This table holds calculated mean nearest-neighbour distance and density for 7 crystals of space group P-3m1. I ran the calculations in UPET 0.3.1 at the PET-OMat-S level. I did not calculate the mean atomic mass. It follows directly from the formula of each crystal.

```
crystal    mean nearest-neighbour distance (Å)  mean atomic mass (u)  density (g/cm³)
In2Au3                                   2.834                 164.1            12.39
Co3Pd2                                   2.523                  77.9            10.10
GaIn2N3                                  2.264                  56.9             7.90
Mg3Bi2                                   2.999                  98.2             5.69
ZrTi                                     2.952                  69.5             5.65
Si5Sn                                    2.419                  43.2             3.20
SrCaMg2H8                                1.914                  15.4             1.53
```

As a rule, the mean nearest-neighbour distance and the mean atomic mass rise together in this table, though not in every case. I note Mg3Bi2 and In2Au3 as one departure from the rule. The mean nearest-neighbour distance of Mg3Bi2 (2.999 Å) is larger than that of In2Au3 (2.834 Å), and still its mean atomic mass, 98.2 u, is lower than 164.1 u. No crystal here has a mean nearest-neighbour distance above that of Mg3Bi2 (2.999 Å) or below that of SrCaMg2H8 (1.914 Å).